The table below lists the distance to the site's neighbours, change in volume per atom and substitution energy of 10 indium-doped crystals, all calculated with PET-OMat-S in UPET 0.3.1.

```
crystal    crystal structure                      defect  mean distance to neighbours (Å)  change in volume (%)  substitution energy (eV)
GeO2                    Pbcn  In-doped, cell of 24 atoms                            2.123                  5.15                       2.3
CsCdF3      cubic perovskite  In-doped, cell of 40 atoms                            2.134                 -0.14                      -0.6
Ta2O5                   C2/c  In-doped, cell of 28 atoms                            2.166                  3.06                       8.6
ZnCdSnO4                Imma  In-doped, cell of 28 atoms                            2.222                  0.24                       1.4
Mg3ZnO4                Pm-3m  In-doped, cell of 32 atoms                            2.223                  4.38                       2.2
MgCdSn2P4                I-4  In-doped, cell of 32 atoms                            2.605                  0.26                       0.0
ZnAlGaSe4                I-4  In-doped, cell of 35 atoms                            2.619                  1.11                       0.2
Al7CuRu8              I4/mmm  In-doped, cell of 32 atoms                            2.684                  1.72                       2.0
Ga6Sb5As                Pmm2  In-doped, cell of 24 atoms                            2.817                  1.73                       0.2
ZnAl                 WC type  In-doped, cell of 36 atoms                            2.929                  1.85                       0.6
```

The substitution energy is highest for In-doped Ta2O5, at 8.6 eV, and lowest for In-doped CsCdF3, at -0.6 eV. Broadly speaking, the substitution energy and the change in volume per atom rise together, though there are some exceptions. One exception concerns In-doped ZnCdSnO4 and In-doped Ga6Sb5As. The substitution energy is higher for In-doped ZnCdSnO4 (1.4 eV) than for In-doped Ga6Sb5As (0.2 eV), while the change in volume per atom of In-doped ZnCdSnO4, at 0.24 %, is smaller than that of In-doped Ga6Sb5As, at 1.73 %. Taking the 4 crystals that contain oxygen on their own gives a mean substitution energy of 3.6 eV, while the rest of the table averages 0.4 eV. The defects are neutral, and their energies are given for atoms exchanged with the pure elements.